Films that contain chromium, calculated maximum atomic spin moment and work function

The table lists the maximum atomic spin moment and work function of 15 films that contain chromium, calculated with PBE in GPAW.

| crystal | crystal structure | film | max. spin moment of an atom (μB) | work function (eV) |
|---|---|---|---|---|
| Sr2CrO4(001) | I4/mmm | 6.4 Å | 1.8 | 2.66 |
| NbCr3C4(100) | C2/m | 14.4 Å | 1.8 | 3.95 |
| CrTeC(100) | Pmn2_1 | 6.8 Å | 2.1 | 4.43 |
| Cr3S4(001) | C2/m | 5.4 Å | 2.4 | 5.34 |
| TiCrO4(010) | Cmmm | 9.7 Å | 2.4 | 5.85 |
| TaCrO4(100) | Cmmm | 6.5 Å | 2.5 | 5.07 |
| ZrTiCrN3(010) | Imm2 | 8.8 Å | 2.7 | 3.04 |
| CrAgSe2(11-20) | R3m | 3.8 Å | 2.8 | 4.85 |
| CrAuS2(11-20) | R-3m | 5.3 Å | 2.9 | 5.08 |
| Cr2SbAs(11-20) | P-6m2 | 3.8 Å | 2.9 | 5.00 |
| NaCrSe2(11-20) | R-3m | 5.7 Å | 3.0 | 4.10 |
| BaCr2As2(101) | I4/mmm | 7.8 Å | 3.1 | 3.95 |
| TiCrS2(10-10) | P-3m1 | 5.9 Å | 3.2 | 4.47 |
| TiCrSe2(10-10) | P-3m1 | 12.7 Å | 3.3 | 4.44 |
| MnCrTe2(11-20) | R3m | 6.6 Å | 4.0 | 4.71 |

CrTeC(100) and TiCrS2(10-10) match closely in work function (4.43 eV, 4.47 eV) but not in maximum atomic spin moment (2.1 μB, 3.2 μB). No consistent relation between the work function and the maximum atomic spin moment is apparent here. Averaged over the 3 crystals that contain oxygen, the maximum atomic spin moment is 2.2 μB, against 2.9 μB for the rest.